We report the band gaps of 6 crystals of space group P4/mmm that contain chlorine. The values were obtained from LDA calculations in Quantum ESPRESSO 7.5. The crystal structures had been relaxed beforehand with a different method, r2SCAN. The column for mean atomic mass is derived from the formula, not from the calculations.

\begin{tabular}{lrr}
\hline
crystal & band gap (eV) & mean atomic mass (u) \\
\hline
Li2ClF & 6.180 & 17 \\
Li2ICl & 4.365 & 44 \\
NaAgCl2 & 1.025 & 50 \\
CsSnBrCl2 & 0.443 & 80 \\
Rb2ScTlCl6 & 0.000 & 63 \\
Cs2ScTlCl6 & 0.000 & 73 \\
\hline
\end{tabular}

The band gap mostly decreases as the mean atomic mass increases, so a higher mean atomic mass usually means a smaller band gap. CsSnBrCl2 and Rb2ScTlCl6 run against this tendency. CsSnBrCl2 has the higher mean atomic mass of the two (80 u against 63 u), yet its band gap is larger (0.443 eV against 0.000 eV). Measured band gaps are usually larger than those obtained with LDA.